Here are 7 crystals that contain tellurium with their minimum direct gaps. None of these numbers were measured. They come from LDA calculations run in Quantum ESPRESSO. These calculations start from structures that were already relaxed with rev-vdW-DF2. The mean atomic mass is bookkeeping. It follows from the formula of each crystal.

```
crystal    structure  mean atomic mass (u)  minimum direct gap (eV)
WMoTeS3         P3m1                  83.9                     1.15
WMoTe4         P-6m2                 131.7                     0.92
W3MoTe8        P-6m2                 139.0                     0.88
Y2Ge2Te5       P-3m1                 106.8                     0.86
WMoTe2Se2      P-6m2                 115.5                     0.76
Mo2Te3S         P3m1                 101.1                     0.56
NbAlTe4         I222                 105.0                     0.54
```

The minimum direct gap ranges from 0.54 eV for NbAlTe4 up to 1.15 eV for WMoTeS3. The minimum direct gap and the mean atomic mass vary here without a clear connection. Group the crystals by whether they contain tungsten. The 4 that do have a mean minimum direct gap of 0.93 eV. The others have 0.65 eV.